# Numerical experiment: volume per atom and longitudinal speed of sound of crystals that contain nickel

In this experiment 6 crystals that contain nickel were calculated with optB88-vdW in SIESTA 5.4.2, and their volume per atom and longitudinal speed of sound are set out below. Unlike the other quantities, the mean atomic mass requires no calculation beyond the formula.

```
crystal,structure,volume per atom (Å³),longitudinal speed of sound (km/s),mean atomic mass (u)
ZnNi2Re,Pmmm,12.44,4.979,92.24
NiSn,CsCl type,16.34,3.915,88.70
TiZnNi2,Pmmm,12.60,5.762,57.66
V6NiCu,Pm-3,12.85,6.740,53.49
NiSi,Pmmn,11.97,6.049,43.39
AlNi,CsCl type,12.25,6.569,42.84
```

The longitudinal speed of sound and the mean atomic mass broadly run against each other: crystals whose longitudinal speed of sound is higher mostly have a lower mean atomic mass. ZnNi2Re and NiSn do not fit the pattern. With 4.979 km/s, ZnNi2Re has a higher longitudinal speed of sound than NiSn with 3.915 km/s, yet the mean atomic mass of ZnNi2Re (92.24 u) is higher than that of NiSn (88.70 u). V6NiCu shows the highest longitudinal speed of sound in the table (6.740 km/s), NiSn the lowest (3.915 km/s).